This entry collects the ionisation energy, band gap and electron affinity of 10 films that contain sulfur. All values come from PBEsol calculations run in SIESTA 5.4.2. Before these calculations, each structure was relaxed with PBE.

| crystal | crystal structure | film | ionisation energy (eV) | band gap (eV) | electron affinity (eV) |
|---|---|---|---|---|---|
| ZrTiS4(010) | P2_1/m | 5.6 Å | 6.0 | 0.538 | 5.4 |
| CdSnS3(11-20) | R-3 | 9.9 Å | 6.3 | 1.189 | 5.2 |
| In2S3(0001) | R-3c | 8.9 Å | 6.7 | 1.700 | 5.0 |
| MgBe2Pb2S5(100) | C2/m | 19.3 Å | 5.4 | 0.378 | 5.0 |
| Ag2GeS3(010) | Cmc2_1 | 7.0 Å | 5.7 | 1.316 | 4.4 |
| Sn2PbS3(10-10) | P-3m1 | 10.8 Å | 4.6 | 0.418 | 4.2 |
| Zn4CdSeS4(11-20) | R3m | 7.9 Å | 6.0 | 2.185 | 3.8 |
| KLi2PS4(100) | I-42m | 13.0 Å | 5.7 | 2.461 | 3.2 |
| Ba3ZnP2S(110) | P4/mmm | 13.2 Å | 2.8 | 0.601 | 2.2 |
| RbLuSO(11-20) | R3m | 7.4 Å | 4.0 | 2.474 | 1.5 |

No crystal here exceeds In2S3(0001) in ionisation energy, and none falls below Ba3ZnP2S(110), whose value of 2.8 eV compares with 6.7 eV for In2S3(0001). As a rule, though with exceptions, a crystal whose electron affinity is larger also has a higher ionisation energy. Not every pair follows it, however. For MgBe2Pb2S5(100) the electron affinity is 5.0 eV and for Zn4CdSeS4(11-20) it is 3.8 eV, so MgBe2Pb2S5(100) has the larger electron affinity, but its ionisation energy of 5.4 eV is lower than the 6.0 eV found for Zn4CdSeS4(11-20).